In UPET, we ran PET-MAD-S 1.6 calculations on 9 crystals of two elements. The table holds the resulting elastic constant C13 and elastic constant C12.

```
crystal           C13 (GPa)  C12 (GPa)
Al3Mo (I4/mmm)         58.9        184
HgTe (P3_121)          11.2          4
Pd3Mo (I4/mmm)        146.2        170
NbAl2 (P6/mmm)         79.3        111
Cs2Se (P6_3/mmc)        6.6         24
TaAg2 (P6_422)        100.7        135
In2Ag3 (R-3m)          43.5         64
Ba5Al9 (R-3m)          22.2         18
LiBi (P4/mmm)          19.8         19
```

Of all crystals in the table, Pd3Mo has the highest elastic constant C13 (146.2 GPa), and Cs2Se has the lowest elastic constant C13 (6.6 GPa). On the whole, the elastic constant C12 rises with the elastic constant C13: where the elastic constant C13 is higher, the elastic constant C12 is mostly higher too. One exception is TaAg2, whose elastic constant C13 of 100.7 GPa is higher than the 58.9 GPa of Al3Mo, whilst its elastic constant C12, 135 GPa, is lower than 184 GPa. Comparing Ba5Al9 with Cs2Se gives another case of this kind. Of the two, Ba5Al9 has the higher elastic constant C13 (22.2 GPa, compared with 6.6 GPa), yet its elastic constant C12 (18 GPa) is lower than that of Cs2Se (24 GPa).